### Crystals of four elements compared by density and mean nearest-neighbour distance

For 9 crystals of four elements we tabulate the density and mean nearest-neighbour distance. These are computed results, obtained with PET-OMat-S using UPET. Bear in mind that the mean atomic mass is a property of the formula alone and not an output of the calculations.

| crystal | structure | mean atomic mass (u) | density (g/cm³) | mean nearest-neighbour distance (Å) |
|---|---|---|---|---|
| CaAlCuAs2 | Pmmm | 56.1 | 3.567 | 2.6380 |
| ZrTi2VSi4 | Cmmm | 43.8 | 4.783 | 2.5888 |
| ZnCd5Se5S | Cm | 87.9 | 5.182 | 2.5814 |
| Al3CoPtRh | P4mm | 73.0 | 9.082 | 2.5567 |
| ZnHgSeS | P3m1 | 94.3 | 6.203 | 2.4489 |
| Zn4TeSe2S | I-42m | 72.4 | 4.995 | 2.4417 |
| Ti2PtIrSi4 | Pm | 74.4 | 8.430 | 2.4334 |
| MnFe4SiB2 | I4/mcm | 41.0 | 6.992 | 2.1086 |
| TiTaNbN3 | P-6 | 60.6 | 8.969 | 2.0979 |

There is a tendency, rather than a strict rule, for a higher density to accompany a smaller mean nearest-neighbour distance. The trend does not hold for Al3CoPtRh and MnFe4SiB2. Although the density of Al3CoPtRh is higher (9.082 g/cm³ against 6.992 g/cm³), its mean nearest-neighbour distance of 2.5567 Å is larger than the 2.1086 Å of MnFe4SiB2. Of the crystals listed, CaAlCuAs2 has the largest mean nearest-neighbour distance (2.6380 Å) and TiTaNbN3 the smallest (2.0979 Å). Whether all of these crystals can be made is not something these calculations reveal, and some exist only on paper.